The table below lists the maximum zone-centre phonon frequency without LO shift, minimum optical phonon frequency, Fermi velocity and mean nearest-neighbour distance of 8 crystals with the Heusler structure. I calculated all values with PBEsol in Quantum ESPRESSO 7.5.

| crystal | max. phonon at Γ, no LO shift (cm⁻¹) | min. optical phonon at Γ (cm⁻¹) | mean Fermi velocity (×10⁵ m/s) | mean nearest-neighbour distance (Å) |
|---|---|---|---|---|
| MgAlIr2 | 366.84 | 150 | 9.45 | 2.6181 |
| Al2NiRu | 346.95 | 209 | 4.53 | 2.5285 |
| Ti2AlMo | 340.44 | 167 | 3.19 | 2.7214 |
| Ti2NiMo | 269.48 | 209 | 3.48 | 2.6324 |
| MnRh2Sn | 215.96 | 162 | 4.15 | 2.6870 |
| La2MgTl | 185.33 | 78 | 2.39 | 3.3833 |
| LiSnPb2 | 167.71 | 56 | 7.96 | 3.2386 |
| TaNbRu2 | 149.10 | 95 | 3.01 | 2.7170 |

As a tendency, the mean nearest-neighbour distance falls as the minimum optical phonon frequency rises in this table. The tendency does not hold for Ti2AlMo and MgAlIr2. The minimum optical phonon frequency of Ti2AlMo is 167 cm⁻¹ and that of MgAlIr2 is 150 cm⁻¹, but the mean nearest-neighbour distance of Ti2AlMo, 2.7214 Å, is larger than the 2.6181 Å of MgAlIr2. The mean nearest-neighbour distance ranges from 2.5285 Å for Al2NiRu to 3.3833 Å for La2MgTl.